# How crystals of space group I-42d compare: density and band gap

VASP was used to compute the density and band gap of 14 crystals of space group I-42d with LDA. The table collects the results. The mean atomic mass is simply worked out from the chemical formula, not from the calculations.

```
crystal,density (g/cm³),mean atomic mass (u),band gap (eV)
CuBiN2,8.9,75.1,0.00
Si2PbN4,6.5,45.6,1.03
ZnSnSb2,5.9,106.9,0.00
CdSnAs2,5.8,95.2,0.00
CuPN2,5.5,30.6,1.85
AlCuTe2,5.5,86.4,1.21
BeSnAs2,5.4,69.4,0.56
BeGeN2,5.0,27.4,3.11
ZnSnP2,4.7,61.5,0.83
MgZnO2,4.2,30.4,2.11
CaGeH2O4,3.8,22.3,4.17
CaSiN2,3.4,24.0,3.95
BeSiN2,3.3,16.3,3.46
SiO2,2.2,20.0,5.73
```

In most cases, the crystal with the higher density has the smaller band gap. Not every crystal fits. CuPN2 has a higher density than ZnSnP2, 5.5 g/cm³ against 4.7 g/cm³. Yet its band gap is larger, 1.85 eV against 0.83 eV. The 3 crystals that contain copper have a mean density of 6.6 g/cm³. The others average 4.6 g/cm³.